Gathered in the table are 9 crystals of space group F-43m, together with their density and mean nearest-neighbour distance as calculated with VASP using PBEsol. Mean atomic masses are included for reference and follow from the formulas rather than from any calculation.

| crystal | density (g/cm³) | mean atomic mass (u) | mean nearest-neighbour distance (Å) |
|---|---|---|---|
| RbNdMgHg | 5.776 | 114 | 3.49 |
| Nb4AlTe8 | 6.920 | 109 | 2.68 |
| LiLuRhSb | 9.888 | 102 | 2.81 |
| MgCr4CdSe8 | 5.371 | 70 | 2.52 |
| Al2SbAs | 3.995 | 63 | 2.53 |
| CaScPbBiO6 | 7.173 | 60 | 2.22 |
| VMnGaNi | 8.342 | 59 | 2.47 |
| TiNi5 | 8.355 | 57 | 2.41 |
| Mn2CoSi | 7.656 | 49 | 2.40 |

On the whole, the mean atomic mass and the mean nearest-neighbour distance rise together: where the mean atomic mass is higher, the mean nearest-neighbour distance is usually larger too. One pair that goes against it is CaScPbBiO6 and TiNi5. Although CaScPbBiO6 has the higher mean atomic mass, 60 u compared with 57 u, its mean nearest-neighbour distance of 2.22 Å is smaller than the 2.41 Å of TiNi5. At one end of the range of mean nearest-neighbour distances stands RbNdMgHg with 3.49 Å, at the other CaScPbBiO6 with 2.22 Å.